Listed below are the mean nearest-neighbour distance and work function of 11 films with (001) faces, as calculated using PBEsol and the Quantum ESPRESSO code.

| crystal | crystal structure | film | mean nearest-neighbour distance (Å) | work function (eV) |
|---|---|---|---|---|
| MnS2(001) | Fd-3m | 4.7 Å | 2.15 | 5.46 |
| Hg2P3Cl(001) | C2/c | 15.0 Å | 2.38 | 5.36 |
| NiAu(001) | C2/m | 12.9 Å | 2.52 | 5.27 |
| Co4AsP3(001) | – | 11 Å, As at the surface | 2.19 | 4.85 |
| NiPdSi2(001) | P2_1/m | 17.5 Å | 2.31 | 4.65 |
| W(001) | – | 8 Å, W at the surface | 2.51 | 4.43 |
| NiGe(001) | Pnma | 5.7 Å | 2.32 | 4.41 |
| CoO(001) | rock salt | 12.5 Å | 2.03 | 4.40 |
| Ta3W2B5(001) | – | 8 Å, W at the surface | 2.05 | 4.26 |
| Ti(001) | fcc | 12.3 Å | 2.79 | 4.15 |
| Mo(001) | bcc | 7.8 Å | 2.63 | 4.07 |

In the present data, the mean nearest-neighbour distance gives no reliable indication of the work function. The mean nearest-neighbour distance ranges from 2.03 Å for CoO(001) to 2.79 Å for Ti(001).